The table gives density of states near the Fermi level, Fermi velocity, formation energy and mean nearest-neighbour distance for 10 crystals of two elements, calculated with TPSS in VASP.

```
crystal             DOS within 0.2 eV of the Fermi level (states/eV per atom)  mean Fermi velocity (×10⁵ m/s)  formation energy (eV/atom)  mean nearest-neighbour distance (Å)
TiNi3 (Cu3Au type)                                                        0.5                             1.9                      -0.473                               2.5257
TiN (P6_3/mmc)                                                            0.5                             4.7                      -1.654                               2.0274
CeZr (R-3m)                                                               2.3                             2.7                       0.143                               3.2444
VRu3 (Cu3Au type)                                                         1.2                             4.4                      -0.074                               2.6710
LiBi (R-3m)                                                               0.4                             9.8                      -0.382                               3.0423
CuHg (CsCl type)                                                          0.3                            14.1                       0.141                               2.7604
LiBi (CsCl type)                                                          0.3                            14.1                      -0.404                               3.1028
ZnCu (CsCl type)                                                          0.2                            13.6                      -0.101                               2.5254
TiN (zinc blende)                                                         0.4                             5.1                      -1.440                               1.9910
CaGa2 (P6/mmm)                                                            0.5                             5.8                      -0.510                               2.7376
```

The 3 crystals that contain titanium have a mean Fermi velocity of 3.9 ×10⁵ m/s. The others average 9.2 ×10⁵ m/s. Broadly, as the density of states near the Fermi level rises here, the Fermi velocity falls. Not every pair follows the tendency. VRu3 has a higher density of states near the Fermi level than TiNi3 (1.2 states/eV per atom and 0.5 states/eV per atom), but its Fermi velocity is higher (4.4 ×10⁵ m/s and 1.9 ×10⁵ m/s).